Effective electron mass and minimum direct gap of crystals that contain sodium: calculated values

Using CP2K 2026.2 at the PBEsol level, the effective electron mass and minimum direct gap were worked out for 6 crystals that contain sodium, as the table shows. Before these calculations, the crystal structures had been relaxed with PBE. Unlike the other columns, the mean atomic mass required no calculation beyond the formula.

```
crystal,structure,mean atomic mass (u),electron mass (mₑ),minimum direct gap (eV)
NaTeH6O6F,R3,18,0.719,3.466
Na3TaH6O7,R3,22,0.532,4.474
NaS,P-62m,28,0.371,1.516
KNaBr2F8,I422,31,1.210,2.891
NaBiSeS,Pmn2_1,86,0.296,0.813
RbNaAu6S4,Cm,118,0.351,1.115
```

- Broadly, the crystals with the larger effective electron masses were also those with the larger minimum direct gaps.
- The tendency did not hold for KNaBr2F8 and Na3TaH6O7. Although KNaBr2F8 had the larger effective electron mass, 1.210 mₑ against 0.532 mₑ, its minimum direct gap was smaller (2.891 eV against 4.474 eV).
- The effective electron mass ranged from 0.296 mₑ for NaBiSeS to 1.210 mₑ for KNaBr2F8.